Crystals of space group R3m compared by effective electron mass, effective hole mass and minimum direct gap

This entry collects calculated values of the effective electron mass, effective hole mass and minimum direct gap for 10 crystals of space group R3m. All calculations were carried out in SIESTA 5.4.2 at the revPBE level. The calculations start from structures that had already been relaxed at the PBE level.

```
crystal,electron mass (mₑ),hole mass (mₑ),minimum direct gap (eV)
Sc2AlIn2N5,0.6,0.69,2.1
YSc2In2N5,0.6,0.43,1.8
CdPbS2,0.7,1.02,1.6
CdPbSe2,0.2,0.78,1.4
LaSc2In2N5,0.6,0.61,1.3
ZnPbSeS,0.2,0.52,1.1
CdPbSeS,0.2,0.53,1.1
Al4InSb5,0.1,0.16,0.8
Al4SbAsP2,0.4,0.28,0.7
Zn5TeSe2S2,0.1,0.30,0.5
```

The effective hole mass ranges from 0.16 mₑ for Al4InSb5 to 1.02 mₑ for CdPbS2. Crystals with a larger effective hole mass tend, on the whole, to have a larger minimum direct gap as well. LaSc2In2N5 and YSc2In2N5 illustrate that the relation is not strict: LaSc2In2N5 has the larger effective hole mass of the two (0.61 mₑ against 0.43 mₑ), yet the smaller minimum direct gap (1.3 eV against 1.8 eV). The 3 crystals that contain cadmium have a mean effective hole mass of 0.78 mₑ, against 0.43 mₑ for the remaining entries.